For this exercise we take 15 crystals of space group P6_3/mmc and tabulate their elastic constant C44, volume per atom and elastic constant C12, values that were calculated with PET-OMat-S using UPET.

| crystal | C44 (GPa) | volume per atom (Å³) | C12 (GPa) |
|---|---|---|---|
| Ba3NaP | 1.35 | 55.1 | 7 |
| Na2Pt | 8.08 | 21.7 | 35 |
| MgAgN | 8.93 | 14.6 | 418 |
| Au | 9.42 | 18.0 | 132 |
| Mg3Sn | 11.37 | 22.7 | 35 |
| Ni2Pd | 11.93 | 12.7 | 260 |
| Ac3Si | 20.20 | 34.2 | 41 |
| MnCoPb | 21.06 | 16.0 | 142 |
| CeIrAs | 29.60 | 20.6 | 187 |
| Al3Co | 56.28 | 14.1 | 134 |
| Ta2GaFe3 | 65.50 | 13.6 | 132 |
| Co2Mo | 97.25 | 12.0 | 118 |
| NiIrSi | 100.08 | 12.3 | 245 |
| TiAs | 111.88 | 17.5 | 74 |
| Nb2GaC | 125.10 | 14.8 | 96 |

- The volume per atom ranges from 12.0 Å³ for Co2Mo up to 55.1 Å³ for Ba3NaP.
- Broadly speaking, the crystals with a larger volume per atom are those with a lower elastic constant C12, though the link is a tendency rather than a rule.
- A case that runs against it is MgAgN, whose volume per atom of 14.6 Å³ exceeds the 12.0 Å³ of Co2Mo, while its elastic constant C12 of 418 GPa is higher than the value for Co2Mo, 118 GPa.
- Likewise, CeIrAs has a larger volume per atom than Nb2GaC (20.6 Å³ versus 14.8 Å³), but its elastic constant C12 is higher, with 187 GPa for CeIrAs compared with 96 GPa for Nb2GaC.
- Although the volume per atom of MgAgN (14.6 Å³) is close to that of Nb2GaC (14.8 Å³), the two crystals differ clearly in elastic constant C12, with 418 GPa and 96 GPa.